**Formation energy, density and mean nearest-neighbour distance of crystals of two elements**

The table that follows gathers 7 crystals of two elements together with their formation energy, density and mean nearest-neighbour distance. The values are not measured but calculated, with RPBE as implemented in SIESTA. Unlike the other columns, the mean atomic mass requires no calculation of the kind described here, since it is fixed by the formula.

\begin{tabular}{lrrrrr}
\hline
crystal & structure & formation energy (eV/atom) & density (g/cm³) & mean atomic mass (u) & mean nearest-neighbour distance (Å) \\
\hline
MgO & rock salt & -2.6934 & 3.32 & 20.15 & 2.16 \\
Rb5Au3 & P3m1 & -0.1048 & 3.83 & 127.28 & 3.48 \\
AuPb2 & I4/mcm & -0.0623 & 12.16 & 203.79 & 3.11 \\
RuW & P4/mmm & 0.0631 & 15.51 & 142.45 & 2.77 \\
ReW3 & Pm-3n & 0.0285 & 18.87 & 184.43 & 2.61 \\
Al11Ga & Amm2 & 0.0143 & 3.04 & 30.54 & 2.84 \\
HfN & wurtzite & -1.3291 & 10.56 & 96.25 & 2.14 \\
\hline
\end{tabular}

There is a tendency, though not a strict one, for the mean atomic mass to increase with the density. I note an exception in MgO and Al11Ga. Although MgO has a higher density (3.32 g/cm³) than Al11Ga (3.04 g/cm³), its mean atomic mass of 20.15 u is lower than the 30.54 u found for Al11Ga. Although its atoms are heavier, Al11Ga is the less dense of the two because they take up more room, with a volume per atom of 16.7 Å³ against 10.1 Å³ for MgO. Of the crystals in the table, ReW3 has the highest density, 18.87 g/cm³, and Al11Ga the lowest, 3.04 g/cm³.